**Computed values of outward shift of the neighbours, defect formation energy and maximum shift of a host atom for point defects in crystals that contain arsenic**

For 12 point defects in crystals that contain arsenic, the table gives the outward shift of the neighbours, defect formation energy and maximum shift of a host atom as calculated with PBEsol in VASP 6.6.1.

```
crystal     crystal structure                                                                                       defect  mean outward shift of neighbours (Å)  defect formation energy (eV)  max. shift of a host atom (Å)
GaInAsP            I2_12_12_1                                                                 Ga vacancy, cell of 31 atoms                                  −0.2                         3.491                           0.39
Al3GaAs2N2                R3m                                            As-on-Al antisite (site 3 of 3), cell of 32 atoms                                   0.3                         2.687                           0.25
Al2AsP                    R3m  Al vacancy (next to 3 As and 1 P), +1% biaxial strain in the (0001) plane, cell of 63 atoms                                  −0.2                         4.310                           0.23
In4As3P                  Amm2                                                  In vacancy (next to 4 As), cell of 31 atoms                                  −0.4                         3.126                           0.42
Al3SbAs2                I-4m2                                                          Al-on-As antisite, cell of 30 atoms                                   0.1                         3.337                           0.19
AlGa2As3                 Imm2                                                                 Al vacancy, cell of 29 atoms                                  −0.3                         3.528                           0.31
Ga2SbAs                   R3m                                                          Sb-on-As antisite, cell of 28 atoms                                   0.1                         0.277                           0.15
Ni4As3Se5                  R3                                  As-on-Ni antisite (next to 3 As and 3 Se), cell of 24 atoms                                   0.2                         1.708                           0.21
Ga3InAsP3                P3m1                                          P vacancy (next to 1 Ga and 3 In), cell of 31 atoms                                  −0.2                         2.055                           0.34
Ga2In3As5                 R3m                                            Ga-on-In antisite (site 2 of 3), cell of 30 atoms                                  −0.1                        −0.268                           0.16
GaInAs2                 P-4m2                                                                 Ga vacancy, cell of 31 atoms                                  −0.3                         3.218                           0.31
CoAs2                  P2_1/c                                                   As vacancy (site 2 of 2), cell of 35 atoms                                   0.1                         2.427                           0.14
```

Crystals with a larger outward shift of the neighbours tend to have a smaller maximum shift of a host atom, though not without exception. The As-on-Al antisite in Al3GaAs2N2 and the Ga-on-In antisite in Ga2In3As5 go against this tendency: the As-on-Al antisite in Al3GaAs2N2 has the larger outward shift of the neighbours of the two (0.3 Å against −0.1 Å), yet its maximum shift of a host atom, 0.25 Å, is larger than that of the Ga-on-In antisite in Ga2In3As5, 0.16 Å. The tendency also fails for the Ga vacancy in GaInAsP and the Al vacancy in AlGa2As3. Of the two, the Ga vacancy in GaInAsP has the larger outward shift of the neighbours, at −0.2 Å against −0.3 Å, while its maximum shift of a host atom (0.39 Å) is larger than that of the Al vacancy in AlGa2As3 (0.31 Å). A mean maximum shift of a host atom of 0.35 Å is found for the 4 crystals that contain phosphorus, compared with 0.21 Å for the rest.

Energies of the neutral defects are referred to the pure elements, with which the atoms are exchanged.